### Sheets that contain indium: electron affinity, ionisation energy, minimum direct gap and layer spacing

So what's in the table: 7 sheets that contain indium, with electron affinity, ionisation energy, minimum direct gap and layer spacing for each, worked out using HSE06+D3 in VASP.

| crystal | form | electron affinity (eV) | ionisation energy (eV) | minimum direct gap (eV) | layer spacing (Å) |
|---|---|---|---|---|---|
| InSiTe3 | 2 layers | 4.3 | 5.6 | 1.32 | 7.2733 |
| InGeTe3 | 2 layers | 4.2 | 5.7 | 1.47 | 7.2928 |
| In2TeSe | 2 layers | 4.4 | 5.9 | 1.62 | 9.0907 |
| InSbS | 4 layers | 3.6 | 5.4 | 2.00 | 5.7220 |
| InS | 2 layers | 4.4 | 6.6 | 2.24 | 8.3281 |
| AlIn2Se3 | 2 layers | 3.8 | 6.2 | 2.39 | 8.5469 |
| InBr3 | 3 layers | 4.1 | 8.1 | 4.04 | 6.5629 |

InBr3 has the largest minimum direct gap here, 4.04 eV. At the other end is InSiTe3, with 1.32 eV. Roughly speaking, crystals with a larger minimum direct gap tend to have a higher ionisation energy too.

One exception is InSbS against InGeTe3: InSbS has the larger minimum direct gap (2.00 eV versus 1.47 eV), but its ionisation energy is lower, 5.4 eV versus 5.7 eV. If you split off the 3 crystals that contain tellurium, their average minimum direct gap is 1.47 eV, compared with 2.67 eV for the others.